Band gaps across crystals of space group I-4m2

I ran HSE06 calculations in the unnamed plane-wave code on 13 crystals of space group I-4m2, and the table below collects their band gaps. I used structures that had already been relaxed with r2SCAN. The column for mean atomic mass is derived from each formula, not computed.

```
crystal      mean atomic mass (u)  band gap (eV)
Li2MgZrO4                      24          4.711
Ti2SiGeO8                      27          4.357
Zr2SiGeO8                      34          6.453
AlGa2In2N5                     47          1.972
AlGa2In2P5                     55          2.210
Al2In3P5                       55          2.056
AlGa2In2As5                    77          1.092
Ga2AgAsSe2                     80          0.887
AlGa2In2Sb5                   100          0.721
LaCuAuGe2                     109          0.000
GaIn2Sb3                      111          0.256
GaIn2Bi3                      154          0.000
SrZnAu5                       163          0.000
```

Down the group, the band gap goes up and down rather than steadily: AlGa2In2N5 1.972 eV, AlGa2In2P5 2.210 eV, AlGa2In2As5 1.092 eV, AlGa2In2Sb5 0.721 eV. I see a tendency for a larger band gap to go with a lower mean atomic mass. It is not without exceptions.

I note an exception in AlGa2In2P5 and AlGa2In2N5. The band gap is 2.210 eV for AlGa2In2P5 and 1.972 eV for AlGa2In2N5, and the mean atomic mass is 55 u and 47 u, so the mean atomic mass of AlGa2In2P5 is higher. For the 3 entries that contain oxygen, the mean band gap comes to 5.174 eV. For the others it is 0.919 eV.